**Crystals of space group Pm-3m and their calculated mean nearest-neighbour distance and bulk modulus**

Below are calculated values of the mean nearest-neighbour distance and bulk modulus for 15 crystals of space group Pm-3m, obtained with LDA in SIESTA 5.4.2. Unlike the other columns, the mean atomic mass comes straight from the chemical formula and was not calculated.

```
crystal,mean nearest-neighbour distance (Å),bulk modulus (GPa),mean atomic mass (u)
Na4H3I,2.76,21,27.74
Mg8Si3Ge,2.73,60,29.28
Ti4C3N,2.12,292,30.19
S,2.54,100,32.06
BaMg3O4,2.37,117,34.28
Sc3AlN,2.35,123,35.17
Mg8SiGe3,2.73,59,36.70
Ca3SeC,2.61,53,42.24
BaSr3F8,2.48,85,46.01
Zn3CdO4,2.18,195,46.57
HfTi3N4,2.14,305,47.26
Ba3MgO4,2.64,92,62.54
Cd4S3O,2.60,103,70.23
Sr3PbS4,2.96,61,74.79
Pb4Te3Se,3.17,52,161.32
```

There is a general tendency for the mean nearest-neighbour distance to be smaller where the bulk modulus is higher. A counterexample is Sr3PbS4, whose bulk modulus (61 GPa) is higher than that of Ca3SeC (53 GPa) but whose mean nearest-neighbour distance (2.96 Å) is larger than the value for Ca3SeC (2.61 Å). A further case is Cd4S3O compared with BaSr3F8: the bulk modulus of Cd4S3O is higher (103 GPa against 85 GPa), and still its mean nearest-neighbour distance of 2.60 Å is larger than the 2.48 Å found for BaSr3F8. The 3 crystals that contain nitrogen have a mean bulk modulus of 240 GPa, compared with 83 GPa for the others. The bulk modulus is highest for HfTi3N4 (305 GPa) and lowest for Na4H3I (21 GPa).